**Crystals of space group Pmc2_1 that contain hydrogen: lattice parameter c and formation energy**

This table summarizes lattice parameter c and formation energy of 7 crystals of space group Pmc2_1 that contain hydrogen, as computed at the r2SCAN level with VASP 6.6.1. Mean atomic masses follow directly from the chemical formulae and were not computed.

| crystal | c (Å) | mean atomic mass (u) | formation energy (eV/atom) |
|---|---|---|---|
| HgSnH2O4 | 11.03 | 48 | −1.14 |
| LiTeH | 9.11 | 45 | −0.50 |
| HgGeH2O4 | 10.72 | 42 | −1.09 |
| HgSiH2O4 | 10.64 | 37 | −1.42 |
| LiHSe | 8.31 | 29 | −0.74 |
| MnFeH2O4 | 9.75 | 22 | −1.58 |
| LiHS | 7.84 | 13 | −0.89 |

A larger lattice parameter c mostly goes with a higher mean atomic mass, though not in every case. An exception is HgSiH2O4, whose lattice parameter c of 10.64 Å exceeds that of LiTeH (9.11 Å), yet whose mean atomic mass (37 u) is lower than that of LiTeH (45 u). On average, lattice parameter c is 10.54 Å for the 4 crystals that contain oxygen and 8.42 Å for the rest.